Listed below are 7 crystals that contain hafnium together with their minimum direct gaps, as calculated with PBEsol in GPAW. It should be kept in mind that the mean atomic mass follows from the formula alone and is not a computed result.

```
crystal,structure,mean atomic mass (u),minimum direct gap (eV)
HfSiGeO6,P1,41.69,4.6
Hf2SnO6,Immm,63.52,2.0
ZrHf2Pb3O9,P4/mmm,80.92,2.3
HfSn2O6,P-3m1,56.88,2.3
ZrHfSe4,P2_1/m,97.60,0.8
Hf2SiSnO8,Immm,52.65,2.1
Ca3ZrHf2O9,P4/mmm,47.50,3.7
```

The minimum direct gap is largest for HfSiGeO6 (4.6 eV) and smallest for ZrHfSe4 (0.8 eV). Crystals with a higher mean atomic mass mostly show a smaller minimum direct gap, even if a few do not follow this pattern. Compare ZrHf2Pb3O9 with Hf2SiSnO8. Although ZrHf2Pb3O9 has the higher mean atomic mass (80.92 u versus 52.65 u), its minimum direct gap of 2.3 eV is larger than that of Hf2SiSnO8, which is 2.1 eV.